### Computed lattice parameter a and elastic constant C12 across crystals with the antifluorite structure

Each of the 6 crystals with the antifluorite structure in the table was calculated with WC in GPAW, and the columns give the resulting lattice parameter a and elastic constant C12.

| crystal | a (Å) | C12 (GPa) |
|---|---|---|
| Be2C | 4.33 | 20.45 |
| Mg2C | 5.43 | −0.30 |
| Mg2Si | 6.33 | 24.60 |
| Mg2Ge | 6.37 | 23.08 |
| Mg2Sn | 6.74 | 27.80 |
| Mg2Pb | 6.82 | 25.86 |

The highest elastic constant C12 in the table belongs to Mg2Sn (27.80 GPa), the lowest to Mg2C (−0.30 GPa). Crystals with a larger lattice parameter a mostly have a higher elastic constant C12 as well, though not without exception. Against this tendency, Mg2C combines a larger lattice parameter a than Be2C (5.43 Å against 4.33 Å) with an elastic constant C12 that is lower (−0.30 GPa against 20.45 GPa). Down one group, with everything else unchanged, the elastic constant C12 changes direction along the way: Mg2C −0.30 GPa, Mg2Si 24.60 GPa, Mg2Ge 23.08 GPa, Mg2Sn 27.80 GPa, Mg2Pb 25.86 GPa.